**Crystals of space group I-42m that contain phosphorus: density, mean nearest-neighbour distance and band gap**

For a first look at crystals of space group I-42m that contain phosphorus, the table shows the density, mean nearest-neighbour distance and band gap of 8 of them, as calculated with PBE in GPAW. Unlike the other columns, the mean atomic mass is not calculated from the crystal structure but from the formula alone.

| crystal | density (g/cm³) | mean atomic mass (u) | mean nearest-neighbour distance (Å) | band gap (eV) |
|---|---|---|---|---|
| K3PS4 | 1.7 | 34.6 | 2.480 | 2.54 |
| Na3PS4 | 1.8 | 28.5 | 2.343 | 2.70 |
| Li3PS4 | 1.9 | 22.5 | 2.218 | 2.77 |
| Al4As3P | 3.3 | 45.5 | 2.431 | 1.40 |
| Li3PTe4 | 3.9 | 70.3 | 2.605 | 0.81 |
| Mg4SnPbP4 | 4.2 | 54.7 | 2.706 | 0.00 |
| Ga4As3P | 4.8 | 66.8 | 2.445 | 0.45 |
| Ga4SbAs2P | 4.9 | 72.7 | 2.469 | 0.24 |

The highest density belongs to Ga4SbAs2P (4.9 g/cm³), and the lowest to K3PS4 (1.7 g/cm³). There is a tendency here: a higher density usually goes along with a smaller band gap. Li3PS4 and K3PS4 go against this. With 1.9 g/cm³, Li3PS4 has the higher density (for K3PS4 it is 1.7 g/cm³), but the band gap of Li3PS4, 2.77 eV, is larger than that of K3PS4, 2.54 eV. We can split the table into two groups: 3 crystals that contain sulfur, with a mean density of 1.8 g/cm³, and the rest, with a mean of 4.2 g/cm³. One thing to know about PBE: its band gaps are usually too small compared with measurements.